Calculated densities of states near the Fermi level for crystals that contain nitrogen

Collected here are 10 crystals that contain nitrogen together with their densities of states near the Fermi level, as calculated in VASP 6.6.1 with SCAN. Before these calculations, the structures were relaxed with PBEsol, which is not the method used for the values themselves. Unlike the other columns, the mean atomic mass is not calculated but taken from the chemical formula.

```
crystal           mean atomic mass (u)  DOS within 0.2 eV of the Fermi level (states/eV per atom)
TaNbN (P4/nmm)                      96                                                        0.5
Cr3RuCN3 (P3m1)                     39                                                        0.7
In3AsN2 (Imm2)                      75                                                        0.1
TaWN2 (P-6m2)                       98                                                        0.4
GaIn2As2N (Imm2)                    77                                                        0.1
TaN (WC type)                       97                                                        0.0
Ti4MoN5 (C2/m)                      36                                                        0.4
Hf4Sn2CN (P-3m1)                   122                                                        0.3
GaIn3SbN3 (Pmm2)                    72                                                        0.1
Ga2PN (P3m1)                        46                                                        0.1
```

Knowing the mean atomic mass of one of these crystals tells us little about its density of states near the Fermi level. Although the mean atomic mass of TaNbN (96 u) is close to that of TaN (97 u), their densities of states near the Fermi level differ clearly: 0.5 states/eV per atom against 0.0 states/eV per atom.